This table holds calculated maximum gap near the Fermi level, change in volume per atom and distance to the site's neighbours for 10 bismuth-doped crystals. The calculations were done in GPAW 26.7.0 at the PBE level.

| crystal | crystal structure | defect | max. gap near the Fermi level (eV) | change in volume (%) | mean distance to neighbours (Å) |
|---|---|---|---|---|---|
| TiSi2O6 | C222 | Bi-doped, cell of 36 atoms | 2.859 | 2.1 | 2.1211 |
| Si5GeN8 | Pm | Bi-doped, cell of 42 atoms | 1.734 | 3.8 | 2.1322 |
| Si5SnC6 | Cm | Bi-doped, cell of 48 atoms | 1.341 | 0.5 | 2.1949 |
| Si2Ge3SnN8 | Pm | Bi-doped, cell of 28 atoms | 0.751 | 3.6 | 2.1675 |
| Sn2SeS3 | Ima2 | Bi-doped, cell of 24 atoms | 0.248 | 0.8 | 3.0917 |
| K2Te | Immm | Bi-doped, +1% biaxial strain in the (110) plane, cell of 24 atoms | 1.123 | 0.7 | 3.6566 |
| ZnTe | zinc blende | Bi-doped, cell of 32 atoms | 0.873 | 0.4 | 2.6786 |
| SiGe | Pmma | Bi-doped, cell of 32 atoms | 0.267 | 2.1 | 2.6989 |
| ZnSe | I-4m2 | Bi-doped, −1% biaxial strain in the (001) plane, cell of 32 atoms | 0.613 | 1.6 | 2.6400 |
| GeO2 | P4_12_12 | Bi-doped, cell of 24 atoms | 1.953 | 8.0 | 2.1267 |

The maximum gap near the Fermi level ranges from 0.248 eV for Bi-doped Sn2SeS3 to 2.859 eV for Bi-doped TiSi2O6. If one sorts the crystals by maximum gap near the Fermi level, the distance to the site's neighbours mostly moves the other way: a larger maximum gap near the Fermi level tends to come with a smaller distance to the site's neighbours. One exception is Bi-doped K2Te. Its maximum gap near the Fermi level is larger than that of Bi-doped ZnSe (1.123 eV against 0.613 eV), and still its distance to the site's neighbours, at 3.6566 Å, is larger than that of Bi-doped ZnSe, at 2.6400 Å.